The table below lists the maximum atomic spin moment and density of states near the Fermi level of 10 point defects in crystals that contain palladium, calculated with PBE in VASP.

| crystal | crystal structure | defect | max. spin moment of an atom (μB) | DOS within 0.4 eV of the Fermi level (states/eV per atom) |
|---|---|---|---|---|
| MnFePd6 | Fm-3m | Pd vacancy, cell of 31 atoms | 3.96 | 0.852 |
| CoPd3 | Cu3Au type | Pd-on-Co antisite, cell of 32 atoms | 2.11 | 1.411 |
| FePd | R-3m | 25% Ag | 2.90 | 0.942 |
| Pd3Ru3Re2 | C2/m | Fe-doped, cell of 32 atoms | 2.51 | 1.089 |
| Fe4PdPt3 | Cmmm | 8.33% Ni | 2.94 | 0.766 |
| Co5Pd2 | R-3m | 20% Ni | 1.84 | 1.181 |
| Fe2Ni2PdPt3 | Cmmm | Fe-on-Pd antisite, cell of 32 atoms | 3.18 | 0.908 |
| Ni2PdPt | Pmmm | Pd-on-Pt antisite, cell of 32 atoms | 0.78 | 1.490 |
| GdPd2P2 | I4/mmm | Pt-doped, cell of 25 atoms | 6.72 | 0.548 |
| Co2Pd | I4/mmm | 11.1% Ni | 1.76 | 1.064 |

The largest maximum atomic spin moment in the table is found for Pt-doped GdPd2P2 (6.72 μB), and the smallest maximum atomic spin moment for the Pd-on-Pt antisite in Ni2PdPt (0.78 μB). A higher density of states near the Fermi level mostly goes together with a smaller maximum atomic spin moment in this table. An exception is found for the Pd-on-Co antisite in CoPd3 and Co2Pd with 11.1% Ni: the Pd-on-Co antisite in CoPd3 has the higher density of states near the Fermi level of the two (1.411 states/eV per atom against 1.064 states/eV per atom), yet its maximum atomic spin moment is larger (2.11 μB against 1.76 μB).